For 9 crystals of space group R-3 that contain selenium the calculated volume per atom and band gap are given below. The calculations used r2SCAN+rVV10 and were run in VASP.

| crystal | volume per atom (Å³) | band gap (eV) |
|---|---|---|
| NaMo6Se8 | 20.85 | 0.00 |
| CoPSe3 | 20.09 | 0.00 |
| AlPSe3 | 22.43 | 0.00 |
| FePSe3 | 20.02 | 0.56 |
| CrSiSe3 | 22.06 | 1.13 |
| NiPSe3 | 21.42 | 1.23 |
| AgBiP2Se6 | 25.69 | 1.63 |
| MgAsSe3 | 24.81 | 1.74 |
| MgPSe3 | 23.82 | 2.44 |

The volume per atom is largest for AgBiP2Se6, with 25.69 Å³, and smallest for FePSe3, with 20.02 Å³. On the whole, the band gap rises with the volume per atom: where the volume per atom is larger, the band gap is mostly larger too. NaMo6Se8 and FePSe3 go against this tendency. NaMo6Se8 has the larger volume per atom (20.85 Å³ against 20.02 Å³), yet its band gap is smaller (0.00 eV against 0.56 eV).